This memo covers 12 crystals of three elements. For each one the table gives the elastic constant C13 and elastic constant C44, calculated with SevenNet-l3i5 in SevenNet.

| crystal | C13 (GPa) | C44 (GPa) |
|---|---|---|
| ScVCu2 (P4/mmm) | 108.83 | 61.1 |
| LiCuCl2 (P4/mmm) | 39.68 | 21.5 |
| Al3GaO6 (R-3) | 64.66 | 77.2 |
| NbCo2Rh (P4/mmm) | 175.42 | 79.5 |
| MnFeNi6 (P4/mmm) | 145.52 | 109.2 |
| KYF4 (R-3m) | 24.49 | 25.2 |
| NbWC (R3m) | 171.46 | 62.3 |
| Pt2NCl (P4_2) | 33.76 | 12.0 |
| In2SbP (R3m) | 27.98 | 17.1 |
| In2AsP (P-4m2) | 37.85 | 31.7 |
| GaIn4As5 (R3m) | 31.88 | 20.2 |
| SiPbC2 (R3m) | 64.92 | 62.9 |

I see a tendency for the elastic constant C13 to follow the elastic constant C44: where the elastic constant C44 is higher, the elastic constant C13 is mostly higher too. An example against the trend: KYF4 has a higher elastic constant C44 than Pt2NCl, 25.2 GPa compared with 12.0 GPa, and still a lower elastic constant C13, 24.49 GPa compared with 33.76 GPa. The 3 crystals that contain indium have a mean elastic constant C13 of 32.57 GPa. For the others the mean is 92.08 GPa. The elastic constant C44 of ScVCu2, 61.1 GPa, is close to that of NbWC, 62.3 GPa. Their elastic constants C13 are not close: 108.83 GPa for ScVCu2 and 171.46 GPa for NbWC. No crystal in the table exceeds NbCo2Rh in elastic constant C13 (175.42 GPa), and none falls below KYF4 (24.49 GPa).